# Zirconium vacancies: defect formation energy, maximum shift of a host atom and outward shift of the neighbours

The defect formation energy, maximum shift of a host atom and outward shift of the neighbours shown below were not measured but calculated, with PET-OMAD-S in UPET 0.3.1, for 10 zirconium vacancies.

| crystal | crystal structure | defect | defect formation energy (eV) | max. shift of a host atom (Å) | mean outward shift of neighbours (Å) |
|---|---|---|---|---|---|
| ZrAl2 | P6_3/mmc | Zr vacancy, cell of 35 atoms | 1.414 | 0.09 | 0.00 |
| ZrTaSi2 | R-3m | Zr vacancy, cell of 27 atoms | 2.487 | 0.55 | −0.41 |
| ZrHf3N4 | Pm-3m | Zr vacancy, cell of 31 atoms | 2.853 | 0.06 | 0.02 |
| ZrAg | P4/nmm | Zr vacancy, cell of 31 atoms | 2.863 | 0.14 | −0.05 |
| ZrHfTiN3 | P3m1 | Zr vacancy, cell of 23 atoms | 3.145 | 0.09 | 0.05 |
| ZrMo2 | cubic Laves | Zr vacancy, cell of 23 atoms | 4.482 | 0.03 | −0.01 |
| Zr2Hf2N3 | R3m | Zr vacancy (site 2 of 2), cell of 27 atoms | 4.550 | 0.11 | 0.10 |
| Zr2CN | Pmmm | Zr vacancy (next to 2 C and 4 N), +3% biaxial strain in the (100) plane, cell of 31 atoms | 5.508 | 0.13 | 0.12 |
| ZrTaC2 | R-3m | Zr vacancy, cell of 27 atoms | 6.695 | 0.07 | 0.04 |
| ZrTiC2 | R-3m | Zr vacancy, cell of 27 atoms | 8.960 | 0.07 | 0.07 |

As a rule of thumb for this table, a higher defect formation energy mostly comes with a larger outward shift of the neighbours, even if not every pair of crystals follows it. The comparison of the Zr vacancy in ZrAg with the Zr vacancy in ZrAl2 goes against the trend. Although the Zr vacancy in ZrAg has the higher defect formation energy of the two, 2.863 eV rather than 1.414 eV, its outward shift of the neighbours is smaller: −0.05 Å against 0.00 Å. In this example the defects carry no charge, and their energies are for atoms exchanged with the pure elements.